Table of volume per atom and density for crystals of space group Pm-3m

We calculated the volume per atom and density of 11 crystals of space group Pm-3m with PBE, using VASP, and collected the results in the table below.

| crystal | volume per atom (Å³) | density (g/cm³) |
|---|---|---|
| Si2C3 | 10.60 | 2.89 |
| ErH4 | 13.57 | 4.19 |
| Cr3BP | 13.82 | 4.75 |
| Ti2Ga3 | 21.79 | 4.65 |
| ZrGa3Ag | 22.52 | 6.02 |
| In3P4 | 22.96 | 4.84 |
| In5P3 | 23.48 | 5.90 |
| GaSe4 | 27.22 | 4.71 |
| SrSc3Zn | 29.32 | 3.26 |
| In2As3 | 29.97 | 5.04 |
| Sr3RhP | 34.28 | 3.84 |

The volume per atom and the density appear unrelated in this table, at least in any clear way. To get the density, divide the mean atomic mass (in u) by the volume per atom (in Å³) and multiply by 1.6605. That gives g/cm³. Looking at the volume per atom, Sr3RhP comes out on top with 34.28 Å³, and Si2C3 comes last with 10.60 Å³. The densities may be slightly low, since PBE usually gives volumes slightly larger than measured.